# Calculated outward shift of the neighbours and maximum shift of a host atom of point defects in crystals that contain arsenic

Calculations with PBEsol, carried out in VASP 6.6.1, provide the outward shift of the neighbours and maximum shift of a host atom of the 12 point defects in crystals that contain arsenic listed below.

| crystal | crystal structure | defect | mean outward shift of neighbours (Å) | max. shift of a host atom (Å) |
|---|---|---|---|---|
| Al3GaSbAs3 | R3m | Ga vacancy, cell of 31 atoms | -0.30 | 0.72 |
| In2SbAs | R3m | In vacancy (next to 1 As and 3 Sb), cell of 27 atoms | -0.56 | 0.62 |
| Al4SbAs3 | Cm | Al vacancy (site 4 of 4), +1.2% biaxial strain in the (10-10) plane, cell of 31 atoms | -0.19 | 0.47 |
| Al5Ga3As5N3 | Cm | N-on-As antisite (site 3 of 5), cell of 32 atoms | -0.37 | 0.43 |
| In3AsP2 | I-4m2 | In vacancy (next to 4 P), cell of 29 atoms | -0.23 | 0.23 |
| BaSrAl2As2 | Pm | Ba vacancy, cell of 23 atoms | -0.05 | 0.23 |
| Mg4AsBr3Cl2 | P-62m | Mg vacancy (next to 2 As and 3 Br), cell of 29 atoms | 0.08 | 0.21 |
| GaIn3Sb3As | Pmm2 | In-on-Sb antisite (site 2 of 3), cell of 32 atoms | -0.03 | 0.13 |
| Al3GaSb3As | R3m | Al-on-As antisite, cell of 32 atoms | 0.05 | 0.08 |
| Ga2In4As3P3 | Cm | As-on-P antisite (site 3 of 3), cell of 24 atoms | 0.06 | 0.06 |
| Al2GaSbAs2 | P3m1 | Ga-on-Al antisite (next to 1 As and 3 Sb), cell of 24 atoms | -0.01 | 0.03 |
| AlIn3As4 | R3m | As-on-In antisite (site 3 of 3), cell of 32 atoms | -0.01 | 0.02 |

Of the crystals in the table, the Ga vacancy in Al3GaSbAs3 has the largest maximum shift of a host atom, at 0.72 Å, and the As-on-In antisite in AlIn3As4 has the smallest, at 0.02 Å. In general, crystals with a larger outward shift of the neighbours have a smaller maximum shift of a host atom, although the relation is not strict. One exception is the Mg vacancy in Mg4AsBr3Cl2, compared with the Ga-on-Al antisite in Al2GaSbAs2. Although the outward shift of the neighbours of the Mg vacancy in Mg4AsBr3Cl2 is larger (0.08 Å against -0.01 Å), its maximum shift of a host atom (0.21 Å) is larger than that of the Ga-on-Al antisite in Al2GaSbAs2 (0.03 Å). A further exception concerns the As-on-P antisite in Ga2In4As3P3 and the As-on-In antisite in AlIn3As4: the As-on-P antisite in Ga2In4As3P3 has the larger outward shift of the neighbours (0.06 Å against -0.01 Å), yet its maximum shift of a host atom (0.06 Å) is larger than that of the As-on-In antisite in AlIn3As4 (0.02 Å).